The ionisation energy, band gap and mean nearest-neighbour distance of films that contain zinc

This section records the ionisation energy, band gap and mean nearest-neighbour distance calculated for 17 films that contain zinc. All values came from PBE calculations carried out in the unnamed code.

| crystal | crystal structure | film | ionisation energy (eV) | band gap (eV) | mean nearest-neighbour distance (Å) |
|---|---|---|---|---|---|
| ZnBe3Te2S2(11-20) | R3m | 7.7 Å | 5.52 | 2.188 | 2.21 |
| Zn2TeSe(11-20) | – | 8 Å, Te at the surface | 5.56 | 2.150 | 2.49 |
| Zn2CdO3(100) | Cmc2_1 | 5.1 Å | 6.37 | 1.491 | 1.95 |
| CaZn2Sb2(10-11) | P-3m1 | 10.4 Å | 4.05 | 0.439 | 2.76 |
| LiZnP(110) | half-Heusler | 10.2 Å | 4.15 | 1.188 | 2.44 |
| K4ZnP2(11-20) | R-3m | 8.5 Å | 2.77 | 0.273 | 2.78 |
| MgZn2O3(11-20) | P3m1 | 4.9 Å | 5.66 | 1.924 | 1.91 |
| Mg3ZnO4(11-20) | R-3m | 7.6 Å | 4.65 | 1.301 | 2.05 |
| ZnSnN2(100) | Pca2_1 | 5.9 Å | 5.07 | 0.461 | 1.97 |
| Mg2Zn8S5O5(11-20) | – | 8 Å, O at the surface | 5.50 | 1.729 | 2.04 |
| Zn2SeS(11-20) | – | 8 Å, S at the surface | 6.03 | 2.150 | 2.33 |
| MgZn3O4(11-20) | R-3m | 6.1 Å | 5.07 | 0.496 | 2.01 |
| Zn6Cd2TeS7(11-20) | – | 8 Å, Te at the surface | 5.96 | 2.236 | 2.34 |
| ZnCd4Te5(100) | Imm2 | 4.6 Å | 5.41 | 2.002 | 2.72 |
| ZnTe(110) | zinc blende | 8.7 Å | 5.23 | 1.750 | 2.62 |
| MgZnO2(11-20) | P3m1 | 8.2 Å | 5.71 | 2.100 | 1.94 |
| Zn2Cd3S5(010) | Cm | 6.0 Å | 5.93 | 1.928 | 2.39 |

Crystals with a higher ionisation energy tended to have a larger band gap as well. This tendency did not hold for Zn2CdO3(100) and ZnBe3Te2S2(11-20). Although Zn2CdO3(100) had the higher ionisation energy (6.37 eV against 5.52 eV), its band gap of 1.491 eV was smaller than the 2.188 eV of ZnBe3Te2S2(11-20). The largest band gap in the table was that of Zn6Cd2TeS7(11-20) (2.236 eV), and the smallest was that of K4ZnP2(11-20) (0.273 eV). A mean band gap of 2.065 eV was found for the 5 crystals that contain tellurium, against 1.290 eV for the rest.